Formation energy and maximum zone-centre phonon frequency without LO shift for a set of crystals that contain bromine

The table below lists formation energy and maximum zone-centre phonon frequency without LO shift for 11 crystals that contain bromine. All values were calculated with PET-MAD-S 1.6 in UPET 0.3.1.

| crystal | structure | formation energy (eV/atom) | max. phonon at Γ, no LO shift (cm⁻¹) |
|---|---|---|---|
| Ag4Br3Cl | Pm-3m | -0.5609 | 134.5 |
| K2BrCl | P4/mmm | -2.1173 | 146.0 |
| KAuBr2 | P-3m1 | -0.9361 | 146.7 |
| Cs3Na2Br5 | I4/mmm | -1.9234 | 158.7 |
| K4BrCl3 | R-3m | -2.2204 | 195.1 |
| Sc2PBr | P4/mmm | -1.0597 | 198.1 |
| Ag4AsBr | R-3m | 0.0190 | 209.1 |
| CuBiBr4 | R-3m | -0.5249 | 213.8 |
| RbIBr2 | P4/mmm | -0.9917 | 234.6 |
| Na4LiBr5 | I4/mmm | -1.8807 | 242.1 |
| LiCuIBr | R3m | -0.9562 | 348.2 |

Across these crystals, the maximum zone-centre phonon frequency without LO shift gives little guide to the formation energy. The formation energy is highest for Ag4AsBr (0.0190 eV/atom) and lowest for K4BrCl3 (-2.2204 eV/atom). With almost equal maximum zone-centre phonon frequencies without LO shift of 146.0 cm⁻¹ and 146.7 cm⁻¹, K2BrCl and KAuBr2 still differ clearly in formation energy: -2.1173 eV/atom against -0.9361 eV/atom.